For 8 crystals of space group Amm2, band gaps were calculated with r2SCAN using VASP 6.6.1. The results are given below. The crystal structures were relaxed beforehand with LDA. Mean atomic mass is listed for reference. It is determined by the formula and not by the calculations.

| crystal | mean atomic mass (u) | band gap (eV) |
|---|---|---|
| La2I3Br3 | 112.28 | 2.1 |
| Cs2Nb2I3Br3 | 107.20 | 0.9 |
| La2I3Cl3 | 95.61 | 2.2 |
| La2I3F3 | 89.44 | 2.5 |
| Al5In3As8 | 67.42 | 1.7 |
| ZrWO5 | 50.72 | 0.4 |
| TiNbSi4 | 42.19 | 0.0 |
| FeNiB2 | 34.04 | 0.0 |

For La2I3F3 2.5 eV, La2I3Cl3 2.2 eV, La2I3Br3 2.1 eV, which differ only in one element taken from successive periods of the same group, each step down the group lowers the band gap. In general, where the mean atomic mass is higher, the band gap is larger too.

La2I3Br3 and La2I3F3 deviate from this tendency. La2I3Br3 has the higher mean atomic mass of the two (112.28 u against 89.44 u), yet its band gap is smaller than that of La2I3F3 (2.1 eV against 2.5 eV). Splitting the table into the 3 crystals that contain lanthanum and the remainder gives mean band gaps of 2.3 eV and 0.6 eV, respectively.